### Calculated effective electron mass and effective hole mass of crystals that contain calcium

Given below are effective electron mass and effective hole mass of 9 crystals that contain calcium, as calculated with PBE using GPAW. Relaxation of the structures was done earlier, with PBEsol, a different method. The mean atomic mass column is fixed by composition and is not a result of the calculations.

```json
[
  {"crystal": "CaBe2P2", "structure": "P-3m1", "electron mass (mₑ)": 0.41, "mean atomic mass (u)": 24, "hole mass (mₑ)": 0.26},
  {"crystal": "CaCd2P2", "structure": "P-3m1", "electron mass (mₑ)": 0.12, "mean atomic mass (u)": 65, "hole mass (mₑ)": 0.19},
  {"crystal": "CaZn2P2", "structure": "P-3m1", "electron mass (mₑ)": 0.33, "mean atomic mass (u)": 47, "hole mass (mₑ)": 0.23},
  {"crystal": "CaSi6N8", "structure": "Imm2", "electron mass (mₑ)": 1.46, "mean atomic mass (u)": 21, "hole mass (mₑ)": 1.54},
  {"crystal": "SrCaTi2O6", "structure": "Imm2", "electron mass (mₑ)": 0.76, "mean atomic mass (u)": 32, "hole mass (mₑ)": 1.79},
  {"crystal": "BaCa2Ti3O9", "structure": "Cmmm", "electron mass (mₑ)": 0.57, "mean atomic mass (u)": 34, "hole mass (mₑ)": 1.16},
  {"crystal": "BaCaHf2O6", "structure": "I-42m", "electron mass (mₑ)": 0.97, "mean atomic mass (u)": 63, "hole mass (mₑ)": 1.25},
  {"crystal": "CaSb2O6", "structure": "P-31m", "electron mass (mₑ)": 0.41, "mean atomic mass (u)": 42, "hole mass (mₑ)": 3.30},
  {"crystal": "CaCu2SiTe4", "structure": "I-42m", "electron mass (mₑ)": 0.54, "mean atomic mass (u)": 88, "hole mass (mₑ)": 0.48}
]
```

A larger effective hole mass mostly goes with a larger effective electron mass here. Compare CaSb2O6 (effective hole mass 3.30 mₑ, effective electron mass 0.41 mₑ) with BaCaHf2O6 (effective hole mass 1.25 mₑ, effective electron mass 0.97 mₑ). CaSb2O6 has the larger effective hole mass, yet the smaller effective electron mass. A mean effective hole mass of 0.23 mₑ is found for the 3 crystals that contain phosphorus, against 1.59 mₑ for the rest. The largest effective hole mass is found for CaSb2O6 (3.30 mₑ), the smallest for CaCd2P2 (0.19 mₑ).